Table: density of states near the Fermi level and work function for films with (100) faces

Each row of the table is one of 9 films with (100) faces. The density of states near the Fermi level and work function are given for each. The calculations used PBE and were run in VASP.

<table>
<tr><th>crystal</th><th>crystal structure</th><th>film</th><th>DOS within 0.2 eV of the Fermi level (states/eV per atom)</th><th>work function (eV)</th></tr>
<tr><td>NbWSi4(100)</td><td>C2/m</td><td>16.1 Å</td><td>0.45</td><td>4.275</td></tr>
<tr><td>PtRuO4(100)</td><td>Cmmm</td><td>12.9 Å</td><td>0.57</td><td>6.320</td></tr>
<tr><td>Ta4NbC5(100)</td><td>C2/m</td><td>18.3 Å</td><td>0.31</td><td>4.193</td></tr>
<tr><td>Al6Co(100)</td><td>–</td><td>9 Å, Al at the surface</td><td>0.47</td><td>4.123</td></tr>
<tr><td>CoNi3Pt2(100)</td><td>–</td><td>13 Å, Pt at the surface</td><td>1.39</td><td>5.165</td></tr>
<tr><td>Ta2Al3Cu3(100)</td><td>–</td><td>8 Å, Cu at the surface</td><td>0.90</td><td>4.266</td></tr>
<tr><td>IrO2(100)</td><td>P4_2/mnm</td><td>9.1 Å</td><td>0.76</td><td>6.313</td></tr>
<tr><td>Y3Ag2(100)</td><td>–</td><td>8 Å, Ag at the surface</td><td>1.34</td><td>3.385</td></tr>
<tr><td>Ni2SiGe(100)</td><td>P2_1</td><td>4.7 Å</td><td>0.40</td><td>4.544</td></tr>
</table>

Look at the density of states near the Fermi level and work function columns side by side. No clear trend appears in this set. Which crystal has the highest density of states near the Fermi level? It is CoNi3Pt2(100), at 1.39 states/eV per atom. The lowest belongs to Ta4NbC5(100), at 0.31 states/eV per atom.